### Computed band gap, ionisation energy and mean nearest-neighbour distance of selected films that contain iodine

Table contents: band gap, ionisation energy and mean nearest-neighbour distance of 14 films that contain iodine, from PBE calculations performed with GPAW.

| crystal | crystal structure | film | band gap (eV) | ionisation energy (eV) | mean nearest-neighbour distance (Å) |
|---|---|---|---|---|---|
| NaInI2(010) | – | 12 Å, Na at the surface | 1.423 | 4.26 | 3.20 |
| LiGaAsI(11-20) | R3m | 12.4 Å | 1.099 | 5.03 | 2.56 |
| Cu2HgI4(101) | I-42m | 11.1 Å | 0.986 | 5.26 | 2.61 |
| BaI2(001) | Pnma | 5.4 Å | 4.181 | 6.72 | 3.49 |
| Na5I2Cl3(100) | C2/m | 12.3 Å | 3.711 | 6.67 | 2.78 |
| BiSeI(010) | Pnma | 6.3 Å | 1.451 | 5.53 | 2.82 |
| Cs2IF(11-20) | R-3m | 4.8 Å | 3.578 | 5.12 | 3.06 |
| CuI(10-10) | wurtzite | 11.1 Å | 1.429 | 4.69 | 2.59 |
| Tl3ICl2(11-20) | P-6m2 | 6.9 Å | 2.427 | 5.41 | 3.06 |
| KInI2(010) | – | 12 Å, K at the surface | 1.352 | 3.70 | 3.35 |
| Ba6SiGeI4(010) | Fdd2 | 7.1 Å | 0.482 | 2.59 | 3.29 |
| InI(010) | – | 12 Å, In at the surface | 1.409 | 4.41 | 3.32 |
| CsRbI2(11-20) | – | 11 Å, Rb at the surface | 3.429 | 5.22 | 3.68 |
| LiI(110) | – | 11 Å, I at the surface | 3.599 | 5.78 | 2.86 |

The largest band gap is found for BaI2(001), the smallest band gap for Ba6SiGeI4(010). Crystals with a higher ionisation energy tend to have a larger band gap. Compared with NaInI2(010), Cu2HgI4(101) has a higher ionisation energy (5.26 eV against 4.26 eV), while its band gap is smaller (0.986 eV against 1.423 eV). LiGaAsI(11-20) and Cs2IF(11-20) have nearly equal ionisation energy (5.03 eV and 5.12 eV) but clearly different band gap (1.099 eV and 3.578 eV).